Calculated formation energy, minimum optical phonon frequency and mean nearest-neighbour distance of crystals of space group Cm

Calculated with SevenNet-0+D3(BJ) in SevenNet 0.13.0, the formation energy, minimum optical phonon frequency and mean nearest-neighbour distance of 12 crystals of space group Cm are set out below.

```
crystal,formation energy (eV/atom),min. optical phonon at Γ (cm⁻¹),mean nearest-neighbour distance (Å)
Ga5InTe6,-0.298,30.28,2.579
In2Sb2Te3Se3,-0.308,20.48,2.835
W4Te3Se5,-0.454,14.01,2.578
Ga8Te3Se3S2,-0.504,15.98,2.453
Ga2In2SeS3,-0.623,32.83,2.402
In2Cd3GeO8,-1.413,42.10,2.053
Hf3SeS5,-1.641,51.00,2.536
ZrSnPb2O6,-2.030,-84.51,2.122
In2SiGeO7,-2.036,95.00,1.766
Ga2SiGeO7,-2.099,-32.05,1.735
ZrTa2HgO8,-2.513,28.38,1.997
Al2SiGeO7,-2.638,-37.60,1.709
```

The highest minimum optical phonon frequency in the table belongs to In2SiGeO7, at 95.00 cm⁻¹, and the lowest to ZrSnPb2O6, at -84.51 cm⁻¹. Within this set of crystals, the minimum optical phonon frequency cannot be read off from the formation energy.

Frequencies listed as negative in the table are imaginary. Where they occur, the structure is not stable in the form given.